Crystals of space group P2_1 that contain sulfur: band gap, effective electron mass and formation energy

For 7 crystals of space group P2_1 that contain sulfur, the band gap, effective electron mass and formation energy were calculated with r2SCAN in GPAW 26.7.0. The values are given below. The mean atomic mass requires no calculation beyond the formula.

| crystal | band gap (eV) | mean atomic mass (u) | electron mass (mₑ) | formation energy (eV/atom) |
|---|---|---|---|---|
| LiAgGeS3 | 2.0 | 47 | 0.373 | −0.681 |
| Rb2B2SeS5 | 2.4 | 43 | 1.585 | −0.843 |
| Zr2Se3S | 0.7 | 75 | 0.590 | −1.543 |
| ZrSnTeS3 | 1.6 | 72 | 1.024 | −0.825 |
| In4TeS3 | 1.5 | 85 | 0.441 | −0.616 |
| NaAgGeS3 | 1.8 | 50 | 0.317 | −0.647 |
| KAgGeS3 | 2.3 | 53 | 0.457 | −0.703 |

The effective electron mass ranges from 0.317 mₑ for NaAgGeS3 to 1.585 mₑ for Rb2B2SeS5. A tendency is seen for the formation energy to be lower in crystals whose effective electron mass is larger. Against the tendency, the formation energy of Rb2B2SeS5 is higher than that of Zr2Se3S (−0.843 eV/atom against −1.543 eV/atom), although Rb2B2SeS5 has the larger effective electron mass (1.585 mₑ against 0.590 mₑ). With only one element changing down its group, the effective electron mass still shows no consistent direction: LiAgGeS3 0.373 mₑ, NaAgGeS3 0.317 mₑ, KAgGeS3 0.457 mₑ. Averaged over the 3 crystals that contain germanium, the effective electron mass is 0.382 mₑ. Over the remaining crystals it is 0.910 mₑ.